### Calculated lattice parameter a, density and bulk modulus of crystals with the cubic perovskite structure

The lattice parameter a, density and bulk modulus of 7 crystals with the cubic perovskite structure were calculated with vdW-DF-cx in SIESTA, and the results are collected in the following table.

| crystal | a (Å) | density (g/cm³) | bulk modulus (GPa) |
|---|---|---|---|
| CsNbSe3 | 5.1430 | 5.6 | 67.63 |
| KHgCl3 | 5.2027 | 4.1 | 44.24 |
| LaAuO3 | 4.1357 | 9.0 | 163.68 |
| CsSnI3 | 6.2189 | 4.4 | 18.16 |
| CsSnCl3 | 5.5822 | 3.4 | 25.64 |
| CsSnBr3 | 5.8405 | 4.1 | 22.03 |
| KPbCl3 | 5.5748 | 3.4 | 28.93 |

Ordering the table by bulk modulus gives precisely the opposite of the order by lattice parameter a, with no exceptions. The bulk modulus is highest for LaAuO3, at 163.68 GPa, and lowest for CsSnI3, at 18.16 GPa. The 3 crystals that contain tin have a mean bulk modulus of 21.94 GPa, while the others average 76.12 GPa.